For this table we took 15 crystals of three elements and ran PBEsol calculations in VASP to get their densities of states near the Fermi level. We did not relax the structures in these runs. That had been done beforehand with PBE. Mean atomic mass was taken straight from the formula rather than from the calculations.

| crystal | structure | DOS within 0.2 eV of the Fermi level (states/eV per atom) | mean atomic mass (u) |
|---|---|---|---|
| ZrSbH3 | Cmcm | 0.236 | 43.2 |
| ScNbSi2 | Pmc2_1 | 0.267 | 48.5 |
| Cu6PbSb | P4/mmm | 0.293 | 88.8 |
| NiSiGe | half-Heusler | 0.342 | 53.1 |
| VMoO5 | Amm2 | 0.367 | 32.4 |
| GaAuTe2 | P4/nmm | 0.419 | 130.5 |
| CdCu2Sn | P-6m2 | 0.467 | 89.6 |
| MnAl2Ni | P4/mmm | 0.471 | 41.9 |
| CoMo2S4 | C2/m | 0.535 | 54.2 |
| MnCoP | P-62m | 0.555 | 48.3 |
| LaPtGe | I4_1md | 0.638 | 135.5 |
| Cr3Fe3Sn2 | P-6m2 | 0.733 | 70.1 |
| NaFe2As2 | I4/mmm | 0.782 | 56.9 |
| Cr3FeC4 | Pmmm | 0.799 | 32.5 |
| Co6PbSb | P4/mmm | 1.647 | 85.3 |

Co6PbSb stood out with the highest density of states near the Fermi level of the set, 1.647 states/eV per atom, and ZrSbH3 with the lowest density of states near the Fermi level, 0.236 states/eV per atom. The mean atomic masses and densities of states near the Fermi level in the table did not line up in any clear way. Among the 3 crystals that contain cobalt, the average density of states near the Fermi level was 0.912 states/eV per atom, against 0.484 states/eV per atom among all the others.